# Crystals that contain indium: longitudinal speed of sound, Debye temperature and Young's modulus

The table below lists the longitudinal speed of sound, Debye temperature and Young's modulus of 10 crystals that contain indium, calculated with MACE-MPA-0 in MACE.

```
crystal      structure  longitudinal speed of sound (km/s)  elastic Debye temperature (K)  Young's modulus (GPa)
Ga3In2Sb5          R3m                                 3.7                          208.2                  55.55
GaInO3            C2/m                                 5.7                          427.0                 141.97
Ga3In3As4P2       C222                                 4.4                          265.3                  71.19
Li2LaIn        Heusler                                 4.5                          317.1                  89.03
In2Ni3Ag        P6/mmm                                 4.1                          263.3                  91.20
InSb          wurtzite                                 3.4                          182.4                  46.58
InB3P4           P-43m                                 6.7                          456.8                 114.18
GaIn5As6            Cm                                 3.9                          220.5                  57.03
YAl2Ga4InN8         Cm                                 6.6                          511.2                 176.87
Ga2InCuO4        P-6m2                                 5.6                          423.7                 145.10
```

Of the crystals listed, InB3P4 has the highest longitudinal speed of sound, at 6.7 km/s, while InSb has the lowest, at 3.4 km/s. The Debye temperature and the longitudinal speed of sound broadly rise together. Crystals with a higher Debye temperature mostly also have a higher longitudinal speed of sound. One departure from the trend: YAl2Ga4InN8 has a higher Debye temperature than InB3P4 (511.2 K versus 456.8 K), while its longitudinal speed of sound is lower (6.6 km/s versus 6.7 km/s).